This page collects the effective hole mass and effective electron mass of 15 crystals that contain lead, as calculated with r2SCAN in GPAW 26.7.0. Before these calculations, all structures had been relaxed using PBEsol. Unlike the other columns, the mean atomic mass comes straight from the formula rather than from the calculations.

| crystal | structure | hole mass (mₑ) | electron mass (mₑ) | mean atomic mass (u) |
|---|---|---|---|---|
| Pb4TeSeS2 | P3m1 | 0.43 | 0.2 | 137 |
| CsPbBr3 | cubic perovskite | 0.15 | 0.2 | 116 |
| Cd3PbSeS3 | P3m1 | 0.47 | 0.3 | 90 |
| ZrHfPb2O6 | P4mm | 0.58 | 0.3 | 78 |
| Ba2WPbO6 | I4/m | 0.41 | 0.7 | 76 |
| ZnPbO2 | P4/nmm | 0.80 | 0.3 | 76 |
| HfTiPb2O6 | R3m | 0.61 | 1.2 | 74 |
| ZrSnPb2O6 | P4mm | 0.68 | 0.3 | 72 |
| BaZrHfPbO6 | Pmm2 | 0.63 | 0.6 | 71 |
| TiSnPb2O6 | P4mm | 0.61 | 0.5 | 68 |
| TiSnPb2O6 | Fm-3m | 0.56 | 0.3 | 68 |
| TiSnPb2O6 | R3m | 0.75 | 1.0 | 68 |
| BaZrSnPbO6 | Pmm2 | 0.72 | 0.5 | 65 |
| ZrTiPb2O6 | R3m | 0.62 | 1.3 | 65 |
| MgFePbH6 | F-43m | 3.07 | 0.9 | 33 |

The effective hole mass is largest for MgFePbH6 and smallest for CsPbBr3, at 3.07 mₑ and 0.15 mₑ respectively. There is a general tendency here: where the effective hole mass is larger, the mean atomic mass is usually lower. Comparing ZnPbO2 and TiSnPb2O6 (P4mm) shows an exception. The effective hole mass is larger for ZnPbO2 (0.80 mₑ) than for TiSnPb2O6 (P4mm) (0.61 mₑ). The mean atomic mass, however, is higher for ZnPbO2 (76 u) than for TiSnPb2O6 (P4mm) (68 u).